Maximum zone-centre phonon frequency without LO shift, volume per atom and bulk modulus for crystals that contain silicon

I computed maximum zone-centre phonon frequency without LO shift, volume per atom and bulk modulus for 12 crystals that contain silicon with PET-OMat-S, using UPET. The results are in the table.

```
crystal,structure,"max. phonon at Γ, no LO shift (cm⁻¹)",volume per atom (Å³),bulk modulus (GPa)
Ni2Pd4SiGe2,Pm,339,14.23,146
Li2MgSiGe2,R3m,343,19.16,45
HgPt10Si2Pb,Pmmm,353,16.64,180
Ni3RuSi2,P-3m1,381,11.48,222
NbPdSi2,Pmma,392,15.30,134
Co2PdPtSi4,Pm,407,13.48,175
Ti2W2Si3Ge,Pm,408,15.32,157
CoPt7Si8,Pm,427,14.85,177
ZrTi2WSi4,Pm,440,15.32,160
Lu2Fe3Ru3Si4,P2/m,463,14.81,160
NbSiC2,P6_3mc,708,12.50,184
Si5Ge4Pb3C4,Pm,907,18.12,68
```

A higher bulk modulus tends to go with a smaller volume per atom, though not in every case. HgPt10Si2Pb and Ni2Pd4SiGe2 go against this. HgPt10Si2Pb has the higher bulk modulus (180 GPa against 146 GPa), yet its volume per atom is larger: 16.64 Å³ against 14.23 Å³. Crystals that contain germanium (4 of them) show a mean bulk modulus of 104 GPa. The others show 174 GPa. The bulk modulus is highest for Ni3RuSi2, with 222 GPa, and lowest for Li2MgSiGe2, with 45 GPa.